## Calculated band gaps of crystals that contain gallium

We calculated the band gaps of 7 crystals that contain gallium with LAK, using VASP 6.6.1, and list them in the following table. All calculations used structures relaxed beforehand with PBEsol. Unlike the calculated columns, the mean atomic mass comes from the formula.

```
crystal,mean atomic mass (u),band gap (eV)
Ga3Bi2As (Imm2),117.01,0.00
AlGaIn2Sn8P4 (P-6m2),87.50,0.00
GaCuSe2 (I-42d),72.80,0.89
AlGaSbAs (R3m),73.35,1.02
Y2AlGa2N5 (R-3m),41.43,1.68
AlGa2In2N5 (R-3m),46.61,1.96
Cs2KGaCl6 (F-43m),58.73,4.66
```

Crystals with a higher mean atomic mass tend to have a smaller band gap. Exceptions exist. One is Cs2KGaCl6, whose mean atomic mass of 58.73 u is higher than the 41.43 u of Y2AlGa2N5, while its band gap of 4.66 eV is larger than the 1.68 eV of Y2AlGa2N5.